**Calculated volume per atom and density of crystals that contain niobium**

Listed below are 11 crystals that contain niobium together with their volume per atom and density, as calculated with MS2 using VASP. The mean atomic mass in the table is not a calculated result but follows directly from the chemical formula.

| crystal | mean atomic mass (u) | volume per atom (Å³) | density (g/cm³) |
|---|---|---|---|
| NbRe (Cmmm) | 140 | 16.03 | 14.45 |
| Hf3NbO8 (P-4m2) | 63 | 10.84 | 9.66 |
| NbMo (Cmmm) | 94 | 16.67 | 9.41 |
| NbB2 (P6/mmm) | 38 | 9.15 | 6.92 |
| TiNbN2 (P-6m2) | 42 | 10.25 | 6.83 |
| BaNbO3 (cubic perovskite) | 56 | 13.98 | 6.61 |
| TiNb3H8 (Pm-3m) | 28 | 7.59 | 6.10 |
| Sr2NbAlO6 (Fm-3m) | 39 | 11.93 | 5.44 |
| NbAlO4 (P-4m2) | 31 | 9.90 | 5.14 |
| KLiNb2O6 (R3) | 33 | 12.69 | 4.29 |
| KNbS3 (R3m) | 46 | 23.86 | 3.18 |

- Crystals with a larger volume per atom tend to have a higher mean atomic mass as well.
- The trend does not hold for KLiNb2O6 and TiNbN2. Although the volume per atom of KLiNb2O6 is larger, at 12.69 Å³ compared with 10.25 Å³, its mean atomic mass is lower: 33 u against 42 u.
- The trend also fails for KNbS3 relative to NbRe. Although the volume per atom of KNbS3, at 23.86 Å³, is larger than the 16.03 Å³ of NbRe, the mean atomic mass of KNbS3 is lower, with 46 u compared with 140 u.